Here we give the density of states near the Fermi level and formation energy for 7 crystals of space group C2/m that contain carbon. These are calculated values, obtained with r2SCAN in GPAW.

| crystal | DOS within 0.2 eV of the Fermi level (states/eV per atom) | formation energy (eV/atom) |
|---|---|---|
| Zr3HfC4 | 0.1 | -1.0884 |
| Hf2TaNbC4 | 0.3 | -0.9601 |
| Ta2CN | 0.3 | -0.8976 |
| ZrTi2MoC4 | 0.3 | -0.7695 |
| HfV3C4 | 0.5 | -0.6190 |
| Ti2VCrC4 | 0.5 | -0.6005 |
| Ti2WMoC4 | 0.3 | -0.5653 |

- In this set, a higher formation energy generally comes with a higher density of states near the Fermi level, although the relation is not strict.
- The trend has exceptions. Ti2WMoC4 has a higher formation energy than HfV3C4 (-0.5653 eV/atom against -0.6190 eV/atom), yet its density of states near the Fermi level, 0.3 states/eV per atom, is lower than that of HfV3C4, 0.5 states/eV per atom.
- Mean formation energy: -0.6451 eV/atom for the 3 crystals that contain titanium, -0.8913 eV/atom for all others.